### Point defects in crystals that contain selenium: maximum gap near the Fermi level, substitution energy and distance to the site's neighbours

For 9 point defects in crystals that contain selenium, we calculated the maximum gap near the Fermi level, substitution energy and distance to the site's neighbours with r2SCAN+D3(BJ), running VASP. Here is what came out.

```
crystal   crystal structure                      defect  max. gap near the Fermi level (eV)  substitution energy (eV)  mean distance to neighbours (Å)
Ga2SeS                  R3m  As-doped, cell of 32 atoms                                1.28                     1.892                            2.391
Al4Se3S                P3m1  Cd-doped, cell of 32 atoms                                1.09                     1.557                            2.615
HfSnSe3S               P3m1  Te-doped, cell of 24 atoms                                0.70                     0.768                            2.866
Sb4Te5Se                R3m  As-doped, cell of 40 atoms                                0.22                     0.766                            2.795
Sb2Se3                 Pnma   I-doped, cell of 40 atoms                                0.78                     0.377                            3.157
HgSe                 P3_221  Cl-doped, cell of 24 atoms                                0.65                     0.062                            2.691
MoSe2                   R3m   S-doped, cell of 36 atoms                                0.98                    −0.442                            2.403
Ga3InSe4               P3m1  Al-doped, cell of 32 atoms                                1.25                    −0.610                            2.434
InSe               P6_3/mmc  Lu-doped, cell of 32 atoms                                0.82                    −1.410                            2.747
```

Of the crystals in the table, As-doped Ga2SeS has the highest substitution energy, at 1.892 eV, and Lu-doped InSe the lowest, at −1.410 eV. Knowing the maximum gap near the Fermi level of a crystal in this table tells us little about its substitution energy. The 3 crystals that contain sulfur have a mean substitution energy of 1.406 eV, compared with −0.209 eV for the rest. We treat the defects as neutral, with energies given for exchange of atoms with the pure elements.